# Calculated Fermi velocity, phonon-limited resistivity at 300 K and electron mean free path at 300 K for crystals of space group Pmm2

Using the unnamed code and PBEsol, I worked out the Fermi velocity, phonon-limited resistivity at 300 K and electron mean free path at 300 K of 17 crystals of space group Pmm2. The results are gathered in the table.

| crystal | mean Fermi velocity (×10⁵ m/s) | resistivity from phonons at 300 K (μΩ cm) | electron mean free path at 300 K (nm) |
|---|---|---|---|
| AgIrWMo | 3.922 | 27.66 | 4.47 |
| Au3Pd | 8.808 | 3.01 | 35.16 |
| AgAu3 | 11.008 | 3.27 | 28.85 |
| PtRhMo2 | 5.289 | 10.45 | 9.34 |
| PtRuW2 | 4.319 | 21.02 | 4.73 |
| PtIrWMo | 5.303 | 11.84 | 9.26 |
| TaWC2 | 3.697 | 26.45 | 3.55 |
| AgPtW2 | 4.042 | 20.70 | 7.23 |
| Mo2SiC | 4.056 | 28.55 | 4.93 |
| AuPd3 | 2.130 | 18.40 | 5.46 |
| WMoSiGe | 4.117 | 17.51 | 11.88 |
| NiPdSi2 | 6.259 | 13.05 | 11.32 |
| AgIrW2 | 3.944 | 28.66 | 4.47 |
| NiIrSi2 | 5.452 | 24.10 | 8.40 |
| AgPtMo2 | 3.805 | 21.93 | 6.65 |
| NbMoN2 | 4.680 | 17.55 | 6.87 |
| HfNbN2 | 3.397 | 27.68 | 4.48 |

I see a general tendency for the phonon-limited resistivity at 300 K to be lower when the electron mean free path at 300 K is longer. It is a tendency, not a law. The tendency does not hold for NiIrSi2 compared with AuPd3. Although the electron mean free path at 300 K of NiIrSi2 is longer (8.40 nm against 5.46 nm), its phonon-limited resistivity at 300 K, 24.10 μΩ cm, is higher than the 18.40 μΩ cm of AuPd3. Mo2SiC and TaWC2 also go against the trend. With 4.93 nm, the electron mean free path at 300 K of Mo2SiC is longer than the 3.55 nm of TaWC2, but its phonon-limited resistivity at 300 K is higher, at 28.55 μΩ cm compared with 26.45 μΩ cm. Splitting the table in two, I get a mean electron mean free path at 300 K of 23.16 nm for the 3 crystals that contain gold and of 6.97 nm for the rest. The longest electron mean free path at 300 K in the table belongs to Au3Pd, at 35.16 nm, and the shortest to TaWC2, at 3.55 nm.